# Films that contain silicon and their surface energy, mean nearest-neighbour distance and work function

Listed here are 15 films that contain silicon together with their surface energy, mean nearest-neighbour distance and work function, each value having been calculated at the PBEsol level in the unnamed plane-wave code.

| crystal | crystal structure | film | surface energy (J/m²) | mean nearest-neighbour distance (Å) | work function (eV) |
|---|---|---|---|---|---|
| SiGe2Pb(010) | Pmn2_1 | 8.5 Å | 0.6 | 2.4526 | 3.973 |
| BaPdSiGe2(100) | I4mm | 4.5 Å | 0.9 | 2.6333 | 3.633 |
| SrSi2(001) | P4_332 | 9.7 Å | 1.0 | 2.6290 | 3.603 |
| Mg2Si(311) | antifluorite | 22.9 Å | 1.3 | 2.6644 | 3.721 |
| LaCoSi(100) | P4/nmm | 6.0 Å | 1.4 | 2.4538 | 2.946 |
| Si5C3(11-20) | P3m1 | 7.9 Å | 1.5 | 1.8429 | 4.829 |
| ThRhSi3(100) | I4mm | 6.4 Å | 1.5 | 2.4888 | 3.964 |
| NiPtSiGe(010) | P2_1/m | 7.1 Å | 1.7 | 2.3085 | 4.815 |
| Co2PdSi6(10-10) | P-3m1 | 6.5 Å | 1.9 | 2.2801 | 4.980 |
| CeCo2Si2(100) | I4/mmm | 7.8 Å | 2.0 | 2.3486 | 4.189 |
| ScVSi4(110) | F222 | 8.3 Å | 2.0 | 2.4698 | 3.906 |
| Ti2Pt2SiGe(11-20) | R3m | 4.2 Å | 2.1 | 2.4305 | 4.231 |
| Ni2Pd4Si3(010) | Amm2 | 10.6 Å | 2.1 | 2.3377 | 4.809 |
| ZrTiSi4(010) | Amm2 | 3.6 Å | 2.2 | 2.4356 | 4.397 |
| WSiGe(100) | I4mm | 9.8 Å | 2.6 | 2.5886 | 4.876 |

As a rule, those crystals whose work function is larger have a mean nearest-neighbour distance that is smaller. Not every pair follows the trend. WSiGe(100), whose work function is larger than that of CeCo2Si2(100) (4.876 eV versus 4.189 eV), has a mean nearest-neighbour distance of 2.5886 Å, which is larger than the 2.3486 Å found for CeCo2Si2(100). Similarly, whereas Mg2Si(311) has a larger work function than LaCoSi(100) (3.721 eV and 2.946 eV respectively), the mean nearest-neighbour distance of Mg2Si(311) is larger than that of LaCoSi(100), with values of 2.6644 Å and 2.4538 Å. Of all the entries, Co2PdSi6(10-10) shows the largest work function (4.980 eV) and LaCoSi(100) the smallest (2.946 eV). Although the work function of Si5C3(11-20) (4.829 eV) is close to that of WSiGe(100) (4.876 eV), the two differ markedly in mean nearest-neighbour distance, with 1.8429 Å and 2.5886 Å.